### Computed maximum shift of a host atom and defect formation energy for point defects in crystals that contain arsenic

The maximum shift of a host atom and defect formation energy below are computed values. We got them with PBEsol in VASP, for 19 point defects in crystals that contain arsenic.

| crystal | crystal structure | defect | max. shift of a host atom (Å) | defect formation energy (eV) |
|---|---|---|---|---|
| AlIn3As4 | R3m | As-on-In antisite (site 3 of 3), cell of 32 atoms | 0.02 | 1.536 |
| Cd2AsBr | P3m1 | Br vacancy, cell of 35 atoms | 0.28 | 2.459 |
| Ga2AsP | P-4m2 | Ga vacancy, cell of 31 atoms | 0.39 | 3.733 |
| Al3In3Sb5As | Pm | In-on-Sb antisite (site 2 of 5), cell of 24 atoms | 0.12 | 1.159 |
| ZnSnAs2 | R3m | Zn-on-As antisite (next to 1 Sn and 3 Zn), cell of 28 atoms | 0.43 | 1.802 |
| Ca3Ag3AsP2 | P-6 | Ag interstitial, cell of 28 atoms | 1.10 | 3.601 |
| In2AsN | P-4m2 | As interstitial, cell of 33 atoms | 0.89 | 0.824 |
| B3SbAsP | P3m1 | H interstitial, cell of 25 atoms | 0.38 | 1.798 |
| RuAsP | Pmn2_1 | As-on-Ru antisite, cell of 24 atoms | 0.26 | 4.040 |
| AlIn2SbAs2 | P3m1 | As-on-Sb antisite, cell of 24 atoms | 0.16 | -0.530 |
| MgSiAs2 | I-42d | Si-on-Mg antisite, cell of 32 atoms | 0.15 | 2.474 |
| CaPd2As2 | I4/mmm | As-on-Ca antisite, cell of 25 atoms | 0.16 | 3.662 |
| Ga8SbAs6P | Pmm2 | P-on-Ga antisite (next to 3 As and 1 P), cell of 32 atoms | 0.18 | 2.341 |
| Ga8As7N | R3 | Ga vacancy (site 3 of 4), cell of 31 atoms | 0.91 | 1.522 |
| BAs | wurtzite | As vacancy, cell of 35 atoms | 0.11 | 5.616 |
| Al5InAs6 | P3m1 | Al vacancy (site 3 of 5), cell of 47 atoms | 0.29 | 3.799 |
| In2AsP | Pmm2 | In vacancy (site 1 of 6), cell of 23 atoms | 0.40 | 3.804 |
| Ga5InAs6 | P31m | Ga vacancy (site 2 of 2), cell of 35 atoms | 0.33 | 2.920 |
| NiIrAs | P4/nmm | Ir-on-As antisite, cell of 24 atoms | 0.14 | 3.116 |

What about the defect formation energy and the maximum shift of a host atom? In this table I don't see a clear link between them. The defect formation energy runs from -0.530 eV for the As-on-Sb antisite in AlIn2SbAs2 up to 5.616 eV for the As vacancy in BAs. The defect energies are for neutral defects. The reference is the pure elements, which the atoms are exchanged with.